Calculated values of formation energy and bulk modulus for crystals of three elements

For 7 crystals of three elements, the formation energy and bulk modulus were calculated with PBE using VASP. The results are tabulated below.

| crystal | formation energy (eV/atom) | bulk modulus (GPa) |
|---|---|---|
| Ga2InSb3 (P6_3mc) | −0.1160 | 41.03 |
| TaSiC2 (P6_3mc) | 0.0715 | 198.58 |
| NaCuAs (P6_3/mmc) | −0.2159 | 40.65 |
| GaInSb2 (Pmn2_1) | −0.1305 | 40.22 |
| InFe2Co (P4/mmm) | 0.1642 | 144.80 |
| MgHgTe2 (P6_3mc) | −0.5075 | 33.87 |
| Si3GeO8 (Cmmm) | −2.3478 | 252.59 |

The bulk modulus and the formation energy showed no evident connection across these crystals. InFe2Co had the highest formation energy, at 0.1642 eV/atom, and Si3GeO8 the lowest, at −2.3478 eV/atom.